### Table of electron affinity, band gap and ionisation energy for films with (100) faces

The table lists 10 films with (100) faces. For each one it gives the electron affinity, band gap and ionisation energy. All values were calculated with rSCAN in VASP 6.6.1. The crystal structures were relaxed beforehand with another method, PBEsol.

```json
[
  {"crystal": "ZrSe2(100)", "crystal structure": "Pca2_1", "film": "13.3 Å", "electron affinity (eV)": 3.2, "band gap (eV)": 1.0, "ionisation energy (eV)": 4.28},
  {"crystal": "HfWO4(100)", "crystal structure": "P2_1", "film": "9.8 Å", "electron affinity (eV)": 4.4, "band gap (eV)": 0.4, "ionisation energy (eV)": 4.80},
  {"crystal": "GeO2(100)", "crystal structure": "rutile", "film": "13.3 Å", "electron affinity (eV)": 6.3, "band gap (eV)": 2.6, "ionisation energy (eV)": 8.87},
  {"crystal": "Si5Sn(100)", "crystal structure": "I-4m2", "film": "7.9 Å, H-capped", "electron affinity (eV)": 3.6, "band gap (eV)": 1.0, "ionisation energy (eV)": 4.67},
  {"crystal": "SnO2(100)", "crystal structure": "P4_2/mnm", "film": "11.9 Å", "electron affinity (eV)": 6.6, "band gap (eV)": 1.9, "ionisation energy (eV)": 8.52},
  {"crystal": "Pb5Te2Se3(100)", "crystal structure": "C2/m", "film": "12.7 Å", "electron affinity (eV)": 3.9, "band gap (eV)": 1.1, "ionisation energy (eV)": 5.01},
  {"crystal": "Al2AsP(100)", "crystal structure": "Pmn2_1", "film": "5.9 Å", "electron affinity (eV)": 5.2, "band gap (eV)": 0.5, "ionisation energy (eV)": 5.73},
  {"crystal": "TiO2(100)", "crystal structure": "P4_2/mnm", "film": "6.9 Å", "electron affinity (eV)": 5.8, "band gap (eV)": 2.5, "ionisation energy (eV)": 8.26},
  {"crystal": "Ga2O3(100)", "crystal structure": "–", "film": "12 Å, Ga at the surface", "electron affinity (eV)": 4.6, "band gap (eV)": 2.9, "ionisation energy (eV)": 7.45},
  {"crystal": "YNbO4(100)", "crystal structure": "P2_1", "film": "10.2 Å", "electron affinity (eV)": 4.1, "band gap (eV)": 3.1, "ionisation energy (eV)": 7.15}
]
```

Compare the ionisation energy and band gap columns. Mostly, where the ionisation energy is higher, the band gap is larger too. Not all crystals follow it. SnO2(100) has a higher ionisation energy than YNbO4(100), 8.52 eV versus 7.15 eV. Its band gap, however, is smaller: 1.9 eV versus 3.1 eV.